# Log entry: substitution energy and distance to the site's neighbours of point defects in crystals that contain aluminium

Table of substitution energy and distance to the site's neighbours for 11 point defects in crystals that contain aluminium. The calculations were done in SevenNet with SevenNet-0.

\begin{tabular}{lrrrr}
\hline
crystal & crystal structure & defect & substitution energy (eV) & mean distance to neighbours (Å) \\
\hline
Al4CuPt & R-3m & Ga-doped, cell of 24 atoms & 0.2 & 2.78 \\
Al10WMo & P312 & Zn-doped, cell of 36 atoms & 0.5 & 2.79 \\
AlGa2Sb3 & I-4m2 & Si-doped, −1\% biaxial strain in the (001) plane, cell of 30 atoms & 0.8 & 2.64 \\
Al5SbAs4 & I-4 & Sn-doped, cell of 40 atoms & 0.8 & 2.62 \\
Al3AsP2 & Cm & Ge-doped, cell of 24 atoms & 1.1 & 2.45 \\
Al9Co7 & Pm-3m & In-doped, cell of 32 atoms & 1.5 & 2.77 \\
GaAlN2 & P3m1 & C-doped, cell of 36 atoms & 3.2 & 1.95 \\
GaAl3N4 & Pmc2\_1 & Zn-doped, cell of 32 atoms & 3.8 & 2.03 \\
Al2PbO4 & Ama2 & Ge-doped, cell of 42 atoms & 3.8 & 1.77 \\
AlGaIn2N4 & P3m1 & Cd-doped, cell of 32 atoms & 4.0 & 2.25 \\
ScAlIn2O6 & R3 & Zn-doped, cell of 40 atoms & 4.9 & 2.15 \\
\hline
\end{tabular}

The distance to the site's neighbours of Zn-doped Al10WMo is largest in the table at 2.79 Å, while that of Ge-doped Al2PbO4 is smallest at 1.77 Å. There is a general tendency for a larger distance to the site's neighbours to come with a lower substitution energy. Cd-doped AlGaIn2N4 and C-doped GaAlN2 don't fit this. The distance to the site's neighbours of Cd-doped AlGaIn2N4 is larger (2.25 Å vs. 1.95 Å), but its substitution energy of 4.0 eV is higher than the 3.2 eV of C-doped GaAlN2. Mean distance to the site's neighbours: 2.08 Å for the 3 crystals that contain nitrogen, 2.50 Å for all others. We treat the defects as neutral and give their energies for exchange of atoms with the pure elements.